## Maximum atomic spin moment, volume per atom and band gap on the k-point mesh computed for crystals of space group P-4m2

The table below lists the maximum atomic spin moment, volume per atom and band gap on the k-point mesh of 13 crystals of space group P-4m2, calculated with PBE+U in VASP 6.6.1. Zero stands for any gap under 0.1 eV.

```
crystal       max. spin moment of an atom (μB)  volume per atom (Å³)  gap on the k-point mesh (eV)
K3NaCr2F12                                2.00                  15.8                           1.9
RbK3V2F12                                 0.98                  17.3                           2.1
Mn5Zn3Ni4O16                              4.47                  10.8                           0.0
LiEu2Ga7                                  6.73                  21.2                           0.0
CsMn4O5F                                  4.30                  13.5                           0.0
CsK3Mn2F12                                2.97                  17.7                           3.4
Mn3Co9O16                                 4.51                  10.0                           1.6
Cr9CuAg2O16                               3.12                  11.4                           0.0
MnZn3Fe8O16                               4.47                  11.2                           1.7
Eu2AuPd3Si4                               6.69                  18.7                           0.0
Mn8Zn3NiO16                               3.86                  11.2                           0.2
Eu2Ga7Ag                                  6.73                  21.4                           0.0
Sr2Eu2Pd7Sn9                              6.73                  24.4                           0.0
```

A larger maximum atomic spin moment mostly goes with a smaller band gap on the k-point mesh in this table. An exception: Mn3Co9O16 has a larger maximum atomic spin moment than Cr9CuAg2O16 (4.51 μB and 3.12 μB), but the band gap on the k-point mesh of Mn3Co9O16, 1.6 eV, is larger than that of Cr9CuAg2O16, 0.0 eV. Mn5Zn3Ni4O16 and Mn3Co9O16 have nearly the same maximum atomic spin moment, 4.47 μB and 4.51 μB, but clearly different band gaps on the k-point mesh: 0.0 eV and 1.6 eV. Split the table into the 4 crystals that contain europium and the rest. The mean maximum atomic spin moment is 6.72 μB for the first group and 3.41 μB for the second.